**Crystals of space group R-3m: formation energy, volume per atom, Debye temperature and elastic constant C11**

The table below lists the formation energy, volume per atom, Debye temperature and elastic constant C11 of 9 crystals of space group R-3m, all calculated with PBEsol in VASP 6.6.1. A calculation of this kind does not establish that a crystal can be made, and some of the crystals considered here exist only on paper.

```
crystal      formation energy (eV/atom)  volume per atom (Å³)  elastic Debye temperature (K)  C11 (GPa)
Cs2Cd2I3Br3                       -1.23                 37.02                          152.7       40.8
Pb5TeSe4                          -0.50                 29.35                          201.6       89.8
Cs2Cd2Br3F3                       -1.82                 25.06                          219.9       72.0
Ti3Co4Pt                          -0.49                 12.39                          382.9      344.6
Sc2GeS                            -1.41                 18.68                          391.2      128.5
KYO2                              -2.87                 15.74                          471.8      203.1
CaMgS2                            -1.83                 19.79                          492.9      125.1
LiTiS2                            -1.49                 15.31                          513.9      159.0
AlGaCu2O4                         -1.77                 10.43                          536.8      268.1
```

The Debye temperature ranges from 152.7 K for Cs2Cd2I3Br3 to 536.8 K for AlGaCu2O4. The Debye temperature and the volume per atom run roughly against each other: a higher Debye temperature usually comes with a smaller volume per atom. CaMgS2 and Ti3Co4Pt go against this trend. CaMgS2 has the higher Debye temperature of the two (492.9 K against 382.9 K), yet its volume per atom, 19.79 Å³, is larger than that of Ti3Co4Pt, 12.39 Å³. Averaged over the 3 crystals that contain sulfur, the Debye temperature is 466.0 K. For the remaining crystals the mean is 327.6 K.